For 11 films with (100) faces I calculated the mean nearest-neighbour distance and work function with PBE, using GPAW, and collected the results in the table below.

| crystal | crystal structure | film | mean nearest-neighbour distance (Å) | work function (eV) |
|---|---|---|---|---|
| CoB(100) | – | 8 Å, Co at the surface | 1.9271 | 4.35 |
| Rh2SiGe(100) | Pmn2_1 | 9.6 Å | 2.4112 | 4.62 |
| NbAl2Ni(100) | I-4m2 | 3.8 Å | 2.5383 | 3.93 |
| MgMnGe(100) | P4/nmm | 5.8 Å | 2.5563 | 4.08 |
| YMnAs2(100) | P4/nmm | 7.7 Å | 2.5660 | 3.83 |
| WMoSi4(100) | P4/nmm | 9.7 Å | 2.5716 | 4.82 |
| VPt2(100) | Immm | 9.6 Å | 2.5725 | 4.68 |
| TiCu(100) | P4/nmm | 7.8 Å | 2.5822 | 3.55 |
| HfSiSe(100) | P4/nmm | 5.3 Å | 2.6254 | 4.65 |
| SiSn(100) | I-4m2 | 13.4 Å | 2.7543 | 4.19 |
| Li2Ag5(100) | C2/m | 9.7 Å | 2.8018 | 3.95 |

If you sort by work function, WMoSi4(100) comes out on top with 4.82 eV and TiCu(100) at the bottom with 3.55 eV. For these crystals, knowing the mean nearest-neighbour distance doesn't tell you much about the work function. With a mean nearest-neighbour distance of 2.5716 Å for WMoSi4(100) and 2.5822 Å for TiCu(100), the two are close in that respect, yet the work function is quite different (4.82 eV versus 3.55 eV).